Substitution energy and distance to the site's neighbours in a set of indium-doped crystals

The table lists 9 indium-doped crystals. For each, it gives the substitution energy and distance to the site's neighbours. All values were calculated with PBEsol in GPAW.

| crystal | crystal structure | defect | substitution energy (eV) | mean distance to neighbours (Å) |
|---|---|---|---|---|
| SnGeSiC | R3m | In-doped, cell of 28 atoms | 1.53 | 2.18 |
| KGaF4 | I-4m2 | In-doped, cell of 30 atoms | 0.72 | 2.00 |
| Si3Ge3N8 | P-6 | In-doped, cell of 28 atoms | 2.94 | 2.03 |
| Ge4SnC | P3m1 | In-doped, cell of 24 atoms | -0.07 | 2.58 |
| Sn2PbC3 | P3m1 | In-doped, cell of 24 atoms | 0.97 | 2.22 |
| Si2Ge3Sn | P3m1 | In-doped, cell of 24 atoms | 0.32 | 2.57 |
| Si3Ge | P-6m2 | In-doped, cell of 32 atoms | 1.01 | 2.53 |
| Sn4Pb2Te3Se3 | P2/m | In-doped, cell of 24 atoms | 0.15 | 3.04 |
| Ge5C | I-4m2 | In-doped, cell of 30 atoms | -2.89 | 2.67 |

In-doped Si3Ge3N8 has the highest substitution energy in the table, at 2.94 eV. In-doped Ge5C has the lowest, at -2.89 eV. Compare the distance to the site's neighbours with the substitution energy. Crystals with a larger distance to the site's neighbours mostly have a lower substitution energy. This is a tendency, not a rule. Not every pair fits. In-doped SnGeSiC has the larger distance to the site's neighbours, 2.18 Å compared with 2.00 Å for In-doped KGaF4. Its substitution energy, 1.53 eV, is higher than the 0.72 eV of In-doped KGaF4. Averages help here. The 4 crystals that contain silicon reach a mean substitution energy of 1.45 eV. The rest give a mean of -0.22 eV. All defects here carry no charge. Atoms are exchanged with the pure elements.